# Volume per atom, Young's modulus, bulk modulus and density for a set of crystals that contain copper

I calculated the volume per atom, Young's modulus, bulk modulus and density of 11 crystals that contain copper with SevenNet-0 in SevenNet 0.13.0, and the results are in the table below.

| crystal | volume per atom (Å³) | Young's modulus (GPa) | bulk modulus (GPa) | density (g/cm³) |
|---|---|---|---|---|
| CoCu (R-3m) | 11.426 | 136.7 | 152.09 | 8.900 |
| Mg3Cu5O8 (Pm) | 11.882 | 50.7 | 112.89 | 4.530 |
| Zn5CuO6 (P3m1) | 12.298 | 91.3 | 130.67 | 5.474 |
| NiCu2Ag (Cm) | 13.123 | 86.3 | 134.00 | 9.290 |
| AlCuPd2 (Pmma) | 14.022 | 78.0 | 157.62 | 8.981 |
| Al2CuAg (Cm) | 15.184 | 51.2 | 110.45 | 6.162 |
| Cu4Ag5 (I4/mmm) | 15.347 | 68.5 | 102.48 | 9.540 |
| In3Cu5 (P-6m2) | 16.382 | 42.1 | 97.36 | 8.390 |
| In3Cu2Au2Sn (Pmm2) | 20.175 | 26.0 | 65.18 | 10.125 |
| ZnCu2PbS4 (I-42m) | 21.240 | 41.7 | 62.34 | 5.159 |
| LaCeCu2Sn2 (P-3m1) | 24.038 | 56.4 | 60.39 | 7.409 |

Crystals with a higher Young's modulus mostly have a higher bulk modulus as well. This does not hold for LaCeCu2Sn2 and In3Cu5. Although LaCeCu2Sn2 has a higher Young's modulus, 56.4 GPa against 42.1 GPa, its bulk modulus of 60.39 GPa is lower than the 97.36 GPa of In3Cu5. Of Zn5CuO6 and AlCuPd2, Zn5CuO6 has the higher Young's modulus, 91.3 GPa to 78.0 GPa, and still its bulk modulus (130.67 GPa) is lower than that of AlCuPd2 (157.62 GPa). So this pair breaks the tendency too.